Point defects in crystals that contain germanium: distance to the site's neighbours, change in volume per atom and density of states near the Fermi level

Included here are 7 point defects in crystals that contain germanium, each with its distance to the site's neighbours, change in volume per atom and density of states near the Fermi level. The calculations were carried out in the unnamed code at the HSE12s level.

<table>
<tr><th>crystal</th><th>crystal structure</th><th>defect</th><th>mean distance to neighbours (Å)</th><th>change in volume (%)</th><th>DOS within 0.4 eV of the Fermi level (states/eV per atom)</th></tr>
<tr><td>Ti4Co7Ge6</td><td>Im-3m</td><td>16.7% Sb</td><td>2.506</td><td>4.4</td><td>0.387</td></tr>
<tr><td>SrNi2Ge</td><td>P6_3/mmc</td><td>Pd-doped, cell of 32 atoms</td><td>2.542</td><td>1.1</td><td>0.436</td></tr>
<tr><td>V3Ge</td><td>Pm-3n</td><td>As-doped, cell of 32 atoms</td><td>2.621</td><td>−0.3</td><td>0.837</td></tr>
<tr><td>Mo3Ge</td><td>Pm-3n</td><td>Sb-doped, cell of 32 atoms</td><td>2.799</td><td>1.3</td><td>0.410</td></tr>
<tr><td>BaMgAgGe2</td><td>I-4m2</td><td>In-doped, cell of 45 atoms</td><td>2.844</td><td>1.2</td><td>0.243</td></tr>
<tr><td>TaGe2</td><td>P6_222</td><td>Sb-doped, cell of 27 atoms</td><td>2.851</td><td>1.7</td><td>0.265</td></tr>
<tr><td>Hf5Ge3</td><td>P6_3/mcm</td><td>Sb-doped, cell of 32 atoms</td><td>2.982</td><td>1.1</td><td>0.413</td></tr>
</table>

- There is a broad tendency for a larger change in volume per atom to go with a lower density of states near the Fermi level.
- Ti4Co7Ge6 with 16.7% Sb and In-doped BaMgAgGe2 go against this tendency. The change in volume per atom of Ti4Co7Ge6 with 16.7% Sb is larger (4.4 % compared with 1.2 %), but its density of states near the Fermi level, at 0.387 states/eV per atom, is higher than the 0.243 states/eV per atom of In-doped BaMgAgGe2.
- As-doped V3Ge has the highest density of states near the Fermi level of all entries, at 0.837 states/eV per atom. At the other end is In-doped BaMgAgGe2, with 0.243 states/eV per atom.